We consider 8 point defects in crystals that contain selenium. For each of them, distance to the site's neighbours and maximum gap near the Fermi level were calculated with r2SCAN+D3(BJ), using the unnamed plane-wave code.

```
crystal,crystal structure,defect,mean distance to neighbours (Å),max. gap near the Fermi level (eV)
SrYCuSe3,Cmcm,25% Pd,2.58,1.272
Ga8Se5S3,P3m1,"P-doped, cell of 48 atoms",2.32,0.946
Se,P3_121,5.56% Al,2.49,0.424
W2Mo2TeSe7,Cm,"As-doped, cell of 48 atoms",2.54,0.913
Ga4Te3Se,P-3m1,"P-doped, cell of 48 atoms",2.32,0.458
HfSe2,CdI2 type,"S-doped, cell of 27 atoms",2.54,0.840
GaIn3TeSe3,P3m1,8.33% Si,2.42,0.400
PtSnSe2S2,Imm2,6.25% Cl,2.63,0.373
```

The largest maximum gap near the Fermi level in the table belongs to SrYCuSe3 with 25% Pd, at 1.272 eV. The smallest belongs to PtSnSe2S2 with 6.25% Cl, at 0.373 eV. Does the distance to the site's neighbours follow the maximum gap near the Fermi level? For these crystals, no clear pattern emerges.